The following table covers 11 crystals of space group R-3m. The density of states near the Fermi level, mean nearest-neighbour distance and Fermi velocity given there were calculated in Quantum ESPRESSO with rev-vdW-DF2. The column for mean atomic mass requires no calculation, since it follows from the formula.

| crystal | DOS within 0.2 eV of the Fermi level (states/eV per atom) | mean nearest-neighbour distance (Å) | mean Fermi velocity (×10⁵ m/s) | mean atomic mass (u) |
|---|---|---|---|---|
| AuO2 | 0.81 | 2.119 | 2.2 | 76 |
| TiS2 | 0.15 | 2.420 | 2.9 | 37 |
| WS2 | 0.35 | 2.432 | 4.5 | 83 |
| TaS2 | 0.50 | 2.474 | 5.2 | 82 |
| NbS2 | 0.59 | 2.480 | 4.3 | 52 |
| Ge | 0.41 | 2.500 | 7.3 | 73 |
| TaSe2 | 0.55 | 2.603 | 5.0 | 113 |
| PdBr2 | 1.66 | 2.652 | 2.3 | 89 |
| TaGe | 0.74 | 2.707 | 5.0 | 127 |
| GePb | 0.46 | 2.726 | 9.7 | 140 |
| LaCl | 1.72 | 2.914 | 1.0 | 87 |

The mean nearest-neighbour distance ranges from 2.119 Å for AuO2 to 2.914 Å for LaCl. Crystals with a larger mean nearest-neighbour distance tend, on the whole, to have a higher mean atomic mass as well.

An exception can be seen in Ge, whose mean nearest-neighbour distance (2.500 Å) is larger than that of WS2 (2.432 Å), while its mean atomic mass (73 u) is lower than that of WS2 (83 u). For TiS2 and WS2, the mean nearest-neighbour distance hardly differs (2.420 Å against 2.432 Å), while the mean atomic mass differs clearly (37 u against 83 u).